The table below lists the mean nearest-neighbour distance and surface energy of 10 films with (11-20) faces, all calculated with PET-MAD-S 1.6 in UPET.

| crystal | crystal structure | film | mean nearest-neighbour distance (Å) | surface energy (J/m²) |
|---|---|---|---|---|
| WSi3C4(11-20) | P3m1 | 4.7 Å | 1.830 | 2.59 |
| Cr2GaC(11-20) | P6_3/mmc | 5.7 Å | 2.053 | 2.56 |
| MoP(11-20) | WC type | 6.5 Å | 2.401 | 2.51 |
| Ti4PdSi(11-20) | P-6m2 | 9.0 Å | 2.551 | 1.83 |
| AlCu(11-20) | R-3m | 5.5 Å | 2.484 | 1.38 |
| Ag3Pd(11-20) | P-6m2 | 4.2 Å | 2.760 | 1.26 |
| AgAu(11-20) | WC type | 8.6 Å | 2.794 | 1.05 |
| AlAg(11-20) | WC type | 8.8 Å | 2.718 | 1.04 |
| PtSb2(11-20) | P-3m1 | 7.9 Å | 2.616 | 0.87 |
| GaSe(11-20) | NiAs type | 9.6 Å | 2.638 | 0.20 |

There is a general tendency for the mean nearest-neighbour distance to be smaller in crystals whose surface energy is higher. Counterexample: Ag3Pd(11-20), surface energy 1.26 J/m², mean nearest-neighbour distance 2.760 Å, against PtSb2(11-20), surface energy 0.87 J/m², mean nearest-neighbour distance 2.616 Å. The surface energy is higher for Ag3Pd(11-20), the mean nearest-neighbour distance larger.